# Longitudinal speed of sound, Poisson's ratio, bulk modulus and density of crystals of space group Cm

The values of longitudinal speed of sound, Poisson's ratio, bulk modulus and density in this table are calculated, not measured. They come from PET-OMat-S runs in UPET 0.3.1 for 8 crystals of space group Cm.

```
crystal      longitudinal speed of sound (km/s)  Poisson's ratio  bulk modulus (GPa)  density (g/cm³)
Si14GeSn                                  7.309           0.2216                79.2            2.832
Mg6Te4SeS                                 4.641           0.2351                50.9            4.388
Mg2Cd3TeSe4                               3.684           0.3402                42.2            4.596
SiGe3Sn2                                  4.418           0.2262                51.1            4.914
Al4Co3                                    6.295           0.2638               117.4            5.178
Ge2Sn2TeSe3                               2.969           0.2897                29.6            5.544
Zn3CdHgTe5                                3.251           0.2975                38.5            5.919
AlIn3Bi2As2                               3.384           0.2759                39.9            5.934
```

Sorting by longitudinal speed of sound roughly sorts by density in the opposite direction. The match is not exact. Al4Co3 has a higher longitudinal speed of sound than Mg2Cd3TeSe4, at 6.295 km/s against 3.684 km/s. Yet its density is higher, at 5.178 g/cm³ against 4.596 g/cm³. The density ranges from 2.832 g/cm³ for Si14GeSn to 5.934 g/cm³ for AlIn3Bi2As2.